Survey of net spin moment per atom and density of states near the Fermi level across crystals of space group Pmm2 that contain nickel

Listed below are the net spin moment per atom and density of states near the Fermi level of 11 crystals of space group Pmm2 that contain nickel, as obtained from calculations at the r2SCAN level with VASP. Structural relaxation was carried out beforehand with a different method, PBEsol. The mean atomic mass given in the table is not a calculated quantity. It follows directly from the chemical formula.

| crystal | mean atomic mass (u) | net moment per atom (μB) | DOS within 0.2 eV of the Fermi level (states/eV per atom) |
|---|---|---|---|
| MnFeCo2Ni4 | 57.93 | 1.5 | 0.63 |
| Fe2Ni2PdPt3 | 115.09 | 1.2 | 0.61 |
| MnCoNi5Os | 74.70 | 1.2 | 0.69 |
| Mn2Co3Ni3 | 57.84 | 1.7 | 0.72 |
| CoNiRu | 72.90 | 0.9 | 1.02 |
| FeCoNi2 | 58.04 | 1.5 | 0.58 |
| FeNi | 57.27 | 1.7 | 0.66 |
| MnCo2Ni4Pt | 75.33 | 1.3 | 0.91 |
| Mn2CoNi4Pt | 74.83 | 1.5 | 0.60 |
| Co3Ni3Sn2 | 73.79 | 0.6 | 0.76 |
| Al4Co2NiIr | 59.59 | 0.2 | 0.26 |

No clear relation between mean atomic mass and density of states near the Fermi level is apparent in this table.